The data set covers 11 crystals of space group C2. For each of them the band gap and formation energy were calculated in VASP 6.6.1 with rVV10, and the results are listed in the table.

```
crystal   band gap (eV)  formation energy (eV/atom)
TiSi2O6             4.2                       -2.96
Si2GeO6             4.2                       -2.47
Si2SnO6             2.9                       -2.39
Si2CO6              5.9                       -2.22
VMnP2S6             0.9                       -0.57
VFeP2S6             0.3                       -0.50
VNiP2S6             0.0                       -0.48
VCoP2S6             0.0                       -0.48
BiTeS2              0.3                       -0.23
AgBP2S6             1.1                       -0.20
TiVP2Te6            0.0                       -0.14
```

In general, the band gap runs against the formation energy: where the formation energy is higher, the band gap is usually smaller. Set against VFeP2S6, AgBP2S6 breaks the pattern: with -0.20 eV/atom its formation energy is higher than the -0.50 eV/atom of VFeP2S6, but with 1.1 eV its band gap is larger than the 0.3 eV of VFeP2S6. Splitting the table into the 4 crystals that contain oxygen and all others gives mean formation energies of -2.51 eV/atom and -0.37 eV/atom, respectively.